Below are 7 crystals of space group Cm with their effective hole mass and mean nearest-neighbour distance, calculated with GFN1-xTB using tblite 0.8.0. The mean atomic mass is set by the formula alone, not by the calculations.

\begin{tabular}{lrrr}
\hline
crystal & hole mass (mₑ) & mean nearest-neighbour distance (Å) & mean atomic mass (u) \\
\hline
GeC7 & 0.869 & 1.595 & 19.6 \\
Si2Ge3SnC6 & 0.978 & 1.942 & 38.7 \\
WMoS4 & 0.757 & 2.422 & 68.0 \\
WMo2S6 & 0.864 & 2.431 & 63.1 \\
Si7Ge3 & 0.231 & 2.433 & 41.4 \\
Si3Ge2 & 0.212 & 2.442 & 45.9 \\
W3MoSe4S4 & 0.767 & 2.456 & 91.0 \\
\hline
\end{tabular}

Crystals with a higher mean atomic mass tend to have a larger mean nearest-neighbour distance as well. WMoS4 and Si7Ge3 run the other way. The mean atomic mass of WMoS4, at 68.0 u, is higher than the 41.4 u of Si7Ge3, yet the mean nearest-neighbour distance of WMoS4 is smaller, at 2.422 Å against 2.433 Å. Of all entries, W3MoSe4S4 has the largest mean nearest-neighbour distance (2.456 Å) and GeC7 the smallest mean nearest-neighbour distance (1.595 Å).